Exercise: bulk modulus, basal-plane Drude plasma energy and basal-plane product of resistivity and mean free path for a set of crystals that contain niobium

The bulk modulus, basal-plane Drude plasma energy and basal-plane product of resistivity and mean free path of 16 crystals that contain niobium appear in the table that follows. They come from calculations with PBEsol, carried out in GPAW 26.7.0. The mean atomic mass is not a result of the calculations. It follows directly from the chemical formula.

\begin{tabular}{lrrrrr}
\hline
crystal & structure & bulk modulus (GPa) & basal-plane Drude plasma energy (eV) & mean atomic mass (u) & basal-plane product of resistivity and mean free path (×10⁻¹⁶ Ω m²) \\
\hline
TaNbC & P-3m1 & 253.30 & 3.01 & 95.3 & 27.086 \\
Nb2C & CdI2 type & 234.50 & 3.18 & 65.9 & 19.046 \\
NbSiC2 & P3m1 & 200.59 & 3.88 & 36.3 & 12.134 \\
NbMoGe4 & P4/mmm & 169.11 & 4.11 & 79.9 & 16.322 \\
NbWSi3Ge & P4mm & 198.89 & 4.23 & 72.3 & 17.215 \\
NbGa2 & P6/mmm & 145.23 & 4.49 & 77.5 & 14.723 \\
NbAl2 & P6/mmm & 139.82 & 4.63 & 49.0 & 12.221 \\
NbCo2Rh & P4/mmm & 267.32 & 4.72 & 78.4 & 9.447 \\
NbRuGe & P-6m2 & 228.44 & 4.80 & 88.9 & 14.648 \\
NbAlCo2 & P4/mmm & 210.79 & 5.23 & 59.4 & 8.081 \\
TaNbC2 & P-6m2 & 296.67 & 5.61 & 74.5 & 10.897 \\
HfNbC2 & P4/mmm & 288.79 & 5.87 & 73.9 & 10.623 \\
TaNbMo & P3m1 & 217.32 & 7.52 & 123.3 & 5.785 \\
NbMo2 & I4/mmm & 246.15 & 7.69 & 94.9 & 7.630 \\
Nb2V & I4/mmm & 183.56 & 7.73 & 78.9 & 4.163 \\
TaNb & CsCl type & 193.87 & 9.15 & 136.9 & 4.005 \\
\hline
\end{tabular}

Looking down the bulk modulus column, the values run from 139.82 GPa for NbAl2 up to 296.67 GPa for TaNbC2. Setting the mean atomic mass against the bulk modulus, we find no consistent pattern in these crystals.